The table below lists the density, Fermi velocity and volume per atom of 10 crystals of two elements, all calculated with rev-vdW-DF2 in CP2K.

| crystal | structure | density (g/cm³) | mean Fermi velocity (×10⁵ m/s) | volume per atom (Å³) |
|---|---|---|---|---|
| Al2Cd | I4/mmm | 4.83 | 13.701 | 19.082 |
| NaBi | P4/mmm | 6.58 | 9.939 | 29.264 |
| Li2Zn | R3m | 2.58 | 8.060 | 17.019 |
| AlRh | CsCl type | 8.02 | 5.464 | 13.452 |
| GeSn | R-3m | 5.16 | 5.192 | 30.787 |
| Ta3Ru | Fm-3m | 16.07 | 5.067 | 16.637 |
| NiCu2 | I4/mmm | 8.99 | 4.587 | 11.438 |
| ZnPt3 | Cu3Au type | 18.00 | 4.365 | 15.005 |
| CaSi2 | R-3m | 2.40 | 4.110 | 22.193 |
| ZrCu | Cmcm | 7.33 | 2.416 | 17.519 |

For density, ZnPt3 sits at the upper end of the table with 18.00 g/cm³ and CaSi2 at the lower end with 2.40 g/cm³. On the whole, crystals with a higher density have a smaller volume per atom, though the rule is not strict. The trend is not without exceptions. The density of NaBi is higher than that of Li2Zn, 6.58 g/cm³ compared with 2.58 g/cm³, but the volume per atom of NaBi is larger: 29.264 Å³ against 17.019 Å³. Although NaBi has the larger volume per atom, it is still denser than Li2Zn. This comes down entirely to atomic mass: the average atom in NaBi weighs 116.0 u, compared with 26.4 u for Li2Zn.